Minimum direct gaps in a set of crystals that contain germanium

For 8 crystals that contain germanium, the minimum direct gaps were calculated with r2SCAN using GPAW. The results are collected in the following table. The mean atomic mass is obtained from the formula of each compound and is therefore not an outcome of the calculations.

```
crystal       structure  mean atomic mass (u)  minimum direct gap (eV)
GePbSb2TeSe4         Cm                107.43                      0.4
GePb3S4          P4/mmm                102.81                      0.4
ZrGeO4            P-4m2                 37.98                      1.6
Zr3Ge3N8             C2                 43.12                      2.0
HfSiGe4N8           R3m                 43.51                      2.4
InGe3H3O6           R3m                 33.21                      2.7
ZrGeO4           P4/nbm                 37.98                      4.2
HfSi2GeO8            P2                 36.27                      4.5
```

In general, the mean atomic mass is lower where the minimum direct gap is larger. A counterexample is provided by HfSiGe4N8 and ZrGeO4 (P-4m2). The former has the larger minimum direct gap, 2.4 eV as opposed to 1.6 eV, but the higher mean atomic mass, 43.51 u as opposed to 37.98 u. For the rest of the table the mean minimum direct gap is 1.3 eV, whereas for the 4 crystals that contain oxygen it is 3.2 eV.